Table of computed mean nearest-neighbour distance and density for crystals of space group F222

We compute the mean nearest-neighbour distance and density of 8 crystals of space group F222 with PET-OMat-S, using UPET 0.3.1, and collect the results in the table below. The mean atomic mass column reflects the composition only and is not a result of the calculations.

```
crystal	mean nearest-neighbour distance (Å)	density (g/cm³)	mean atomic mass (u)
TiMoSi4	2.51	5.133	43
TiNiSi4	2.53	4.546	36
TiVSi2Ge2	2.56	5.747	50
TaNbSi4	2.57	7.239	64
ScNbSi4	2.60	4.463	42
TiTaAl4	2.73	5.611	56
ScGeSbTe4	2.92	5.720	107
ScNbSn4	2.95	7.572	102
```

The mean atomic mass and the mean nearest-neighbour distance follow a common trend: where the mean atomic mass is higher, the mean nearest-neighbour distance is usually larger too. TiVSi2Ge2 and ScNbSi4 illustrate a departure: the mean atomic mass is 50 u for TiVSi2Ge2 and 42 u for ScNbSi4, but the mean nearest-neighbour distance of TiVSi2Ge2 (2.56 Å) is smaller than that of ScNbSi4 (2.60 Å). The table spans mean nearest-neighbour distance values between 2.51 Å, for TiMoSi4, and 2.95 Å, for ScNbSn4.